Ran 10 crystals of space group Cm in the unnamed code with PBEsol. The table lists the resulting density and volume per atom. Not computed: mean atomic mass. It is fixed by the formula.

| crystal | mean atomic mass (u) | density (g/cm³) | volume per atom (Å³) |
|---|---|---|---|
| ZnGaAuSe3 | 95 | 6.68 | 23.6 |
| AlIn2BSb4 | 94 | 5.51 | 28.4 |
| NiPd2Ir5Si8 | 91 | 10.84 | 14.0 |
| In4Te3O3 | 89 | 6.49 | 22.8 |
| Ga4Te2Se3S | 80 | 4.86 | 27.4 |
| Ga2InN3 | 49 | 6.48 | 12.7 |
| Sc2In4O9 | 46 | 6.49 | 11.8 |
| ScAl2In3N6 | 44 | 5.42 | 13.5 |
| Al5GaP6 | 33 | 2.65 | 20.4 |
| Mg5CuO6 | 23 | 3.52 | 11.0 |

Mean atomic mass and density tend to rise together here. There are exceptions. AlIn2BSb4 and Sc2In4O9 go against this. Mean atomic mass: 94 u for AlIn2BSb4, 46 u for Sc2In4O9. Density: 5.51 g/cm³ for AlIn2BSb4, 6.49 g/cm³ for Sc2In4O9. So AlIn2BSb4 has the higher mean atomic mass but the lower density. The atoms of AlIn2BSb4 are heavier than those of Sc2In4O9, yet AlIn2BSb4 is less dense. They take up more room: 28.4 Å³ per atom against 11.8 Å³. Density is mean atomic mass over volume per atom, so this explains it.

The calculations say nothing about whether each crystal can be made. Some of them exist only on paper.